# Computed distance to the site's neighbours and change in volume per atom, point defects in crystals that contain scandium

This table gives calculated distance to the site's neighbours and change in volume per atom of 9 point defects in crystals that contain scandium. The calculations were done with LDA in CP2K.

| crystal | crystal structure | defect | mean distance to neighbours (Å) | change in volume (%) |
|---|---|---|---|---|
| YScO3 | R3c | 16.7% Cl | 2.6358 | 14.44 |
| ScNiSb | half-Heusler | 12.5% Ag | 2.7102 | 2.52 |
| ScGe2SbTe5 | P3m1 | 12.5% Tl | 3.0880 | 1.13 |
| Sc3AlN4 | R-3m | 8.33% Cd | 2.3113 | 1.10 |
| Sc2AlN3 | P2/m | 4.17% C | 2.1594 | 0.45 |
| ScAl3 | P4/mmm | 16.7% Ge, −1.5% biaxial strain in the (001) plane | 2.8556 | 0.44 |
| ScB2 | P6/mmm | O-doped, cell of 24 atoms | 2.0544 | 0.33 |
| Mg2Sc | I4_1/amd | 12.5% In | 3.3071 | −0.25 |
| ScInGe2Te5 | P3m1 | 5% Sb | 2.7241 | −0.52 |

No consistent trend connects the changes in volume per atom to the distances to the site's neighbours in this set. The distance to the site's neighbours ranges from 2.0544 Å for O-doped ScB2 to 3.3071 Å for Mg2Sc with 12.5% In.